**How crystals that contain lithium compare in maximum zone-centre phonon frequency without LO shift and basal-plane Drude plasma energy**

Unnamed-code calculations at the PBEsol level supplied the maximum zone-centre phonon frequency without LO shift and basal-plane Drude plasma energy of the 8 crystals that contain lithium collected here.

```
crystal,"max. phonon at Γ, no LO shift (cm⁻¹)",basal-plane Drude plasma energy (eV)
LiLaSi3 (I4mm),499,6.81
LiGaSb (P6_3/mmc),318,4.02
LiHf2 (I4/mmm),374,3.90
LiPd (WC type),410,7.35
LiPt5 (P6/mmm),253,5.08
LiLaSi (P6_3/mmc),428,1.99
BaLi5 (P6/mmm),326,2.51
LiGaAs (P6_3/mmc),370,4.85
```

As far as this table goes, maximum zone-centre phonon frequency without LO shift and basal-plane Drude plasma energy appear unrelated. Of all the crystals listed, LiLaSi3 has the highest maximum zone-centre phonon frequency without LO shift (499 cm⁻¹) and LiPt5 the lowest maximum zone-centre phonon frequency without LO shift (253 cm⁻¹).